Calculations with r2SCAN+D3(BJ), run in VASP, gave the mean nearest-neighbour distance and band gap of 14 crystals of space group P1, which are listed in the table.

| crystal | mean nearest-neighbour distance (Å) | band gap (eV) |
|---|---|---|
| Hf4Te3SeS4 | 2.62 | 0.255 |
| HfW2MoSe8 | 2.54 | 0.000 |
| AlIn2Se3 | 2.49 | 1.400 |
| TaNbS4 | 2.45 | 0.000 |
| SiSbTe2S | 2.42 | 0.871 |
| GeSnSe2S2 | 2.31 | 1.891 |
| Se5S | 2.30 | 1.298 |
| TiBrCl3 | 2.29 | 2.286 |
| P8Se11O | 2.19 | 2.036 |
| Si4TeS7 | 2.16 | 2.460 |
| B4AsPN2 | 1.62 | 0.000 |
| GaB5AsN5 | 1.53 | 0.000 |
| AlGaB10As2N10 | 1.53 | 0.000 |
| H2SeO3 | 1.21 | 4.827 |

A mean band gap of 0.000 eV was found for the 3 crystals that contain arsenic, and one of 1.575 eV for all others. No clear connection between the mean nearest-neighbour distance and the band gap was found in this set.

It should be kept in mind that calculations of this kind do not establish that every crystal here can be made. Some are known only on paper.